Calculated volumes per atom of crystals that contain manganese

Calculations with MACE-MPA-0 in MACE 0.3.16 have now been completed for 8 crystals that contain manganese, and the table presents the resulting volumes per atom. The column for mean atomic mass requires no calculation, since it is determined by the formula.

<table>
<tr><th>crystal</th><th>structure</th><th>volume per atom (Å³)</th><th>mean atomic mass (u)</th></tr>
<tr><td>YMnSi</td><td>P4/nmm</td><td>18.71</td><td>57.3</td></tr>
<tr><td>YMn6Ge6</td><td>P6/mmm</td><td>14.67</td><td>65.7</td></tr>
<tr><td>MnAu4O4</td><td>I-42m</td><td>15.52</td><td>100.8</td></tr>
<tr><td>ScMn4Al8</td><td>I4/mmm</td><td>14.61</td><td>37.0</td></tr>
<tr><td>Mn2CoSn</td><td>F-43m</td><td>13.81</td><td>71.9</td></tr>
<tr><td>BaMnAsP</td><td>I4/mmm</td><td>21.81</td><td>74.5</td></tr>
<tr><td>MnCo4Ni2Pt</td><td>I4/mmm</td><td>11.88</td><td>75.4</td></tr>
<tr><td>TaMn2AlO6</td><td>Fm-3m</td><td>11.43</td><td>41.4</td></tr>
</table>

The volume per atom ranges from 11.43 Å³ for TaMn2AlO6 to 21.81 Å³ for BaMnAsP. For these crystals, volume per atom and mean atomic mass appear to vary independently of each other.